**Crystals of space group Fm-3m compared by volume per atom and density**

Below are 8 crystals of space group Fm-3m with their volume per atom and density, as calculated using UPET with PET-MAD-S 1.6. No calculation is behind the mean atomic mass. It is fixed by the formula.

\begin{tabular}{lrrr}
\hline
crystal & volume per atom (Å³) & mean atomic mass (u) & density (g/cm³) \\
\hline
InSn3 & 26.56 & 117.7 & 7.36 \\
K2CuBiBr6 & 32.53 & 83.0 & 4.24 \\
Cs2GaAuCl6 & 27.20 & 74.5 & 4.55 \\
Cs2ZrCl6 & 32.11 & 63.3 & 3.27 \\
Cs2YAgF6 & 19.72 & 57.7 & 4.86 \\
K2AgPdF6 & 15.82 & 40.6 & 4.27 \\
GeF3 & 16.63 & 32.4 & 3.24 \\
KNa2AlF6 & 14.98 & 22.6 & 2.51 \\
\hline
\end{tabular}

The largest volume per atom in the table belongs to K2CuBiBr6 (32.53 Å³), the smallest to KNa2AlF6 (14.98 Å³). Where mean atomic mass is higher, volume per atom is usually larger too. Against the tendency, InSn3 shows a higher mean atomic mass than Cs2ZrCl6 (117.7 u vs. 63.3 u), while its volume per atom is smaller (26.56 Å³ vs. 32.11 Å³).